Computed degree of spin polarisation near the Fermi level and net spin moment per atom of crystals that contain iron

The table lists 16 crystals that contain iron. For each, the degree of spin polarisation near the Fermi level and net spin moment per atom come from PW91 calculations run in FLEUR. Before these calculations, the structures were relaxed with PBEsol, a different method.

| crystal | structure | degree of spin polarisation (%) | net moment per atom (μB) |
|---|---|---|---|
| Fe2P | antifluorite | 60 | 0.67 |
| GaFe3 | Cu3Au type | 2 | 1.69 |
| Fe3Si | Pm-3n | 1 | 1.50 |
| Fe2CoNi | I4/mmm | 29 | 1.75 |
| VFe | CsCl type | 61 | 0.38 |
| Fe2Pd3Pt3 | P4mm | 40 | 1.04 |
| HfFe2 | cubic Laves | 4 | 0.99 |
| Fe2CoPt | Pmmm | 54 | 1.82 |
| Fe3Pt | P4/mmm | 56 | 2.12 |
| Fe3Ge | Fm-3m | 18 | 1.29 |
| Fe2CoPt2Ir3 | Pmm2 | 9 | 0.94 |
| FeGe | P6/mmm | 54 | 0.65 |
| FePd | CsCl type | 83 | 1.69 |
| Fe2Pd | P-6m2 | 72 | 1.91 |
| Fe2Ni2PdPt3 | Pmmm | 55 | 1.16 |
| FeNiB2 | Amm2 | 8 | 0.25 |

In this table the net spin moment per atom and the degree of spin polarisation near the Fermi level show no clear relation. The net spin moment per atom is largest for Fe3Pt (2.12 μB) and smallest for FeNiB2 (0.25 μB).